### Calculated distance to the site's neighbours and change in volume per atom for aluminium-doped crystals

The table lists distance to the site's neighbours and change in volume per atom for 9 aluminium-doped crystals, calculated at the PET-OMat-S level with UPET.

| crystal | crystal structure | defect | mean distance to neighbours (Å) | change in volume (%) |
|---|---|---|---|---|
| BC2N | Pmm2 | Al-doped, cell of 32 atoms | 1.799 | 4.88 |
| Si5Ge2 | R3m | Al-doped, cell of 42 atoms | 2.452 | 0.64 |
| ZrTi3Si8 | Amm2 | Al-doped, cell of 36 atoms | 2.710 | 0.42 |
| SrZn2P2 | P-3m1 | Al-doped, cell of 30 atoms | 2.424 | 0.20 |
| MgZn3O4 | Pm-3m | Al-doped, cell of 32 atoms | 1.976 | 0.08 |
| Ti4Si3Ge | Fmmm | Al-doped, cell of 32 atoms | 2.758 | −0.42 |
| MnGa2Se4 | I-4 | Al-doped, cell of 35 atoms | 2.448 | −0.56 |
| Cd3Hg2SeS4 | I-4m2 | Al-doped, cell of 30 atoms | 2.306 | −1.40 |
| ZnWO4 | P2/c | Al-doped, cell of 24 atoms | 1.972 | −3.38 |

The distance to the site's neighbours of Al-doped Ti4Si3Ge, 2.758 Å, is the largest distance to the site's neighbours listed, while that of Al-doped BC2N, 1.799 Å, is the smallest distance to the site's neighbours. Knowing the change in volume per atom of a crystal here says little about its distance to the site's neighbours. Averaged over the 3 crystals that contain silicon, the distance to the site's neighbours is 2.640 Å, compared with 2.154 Å for the rest.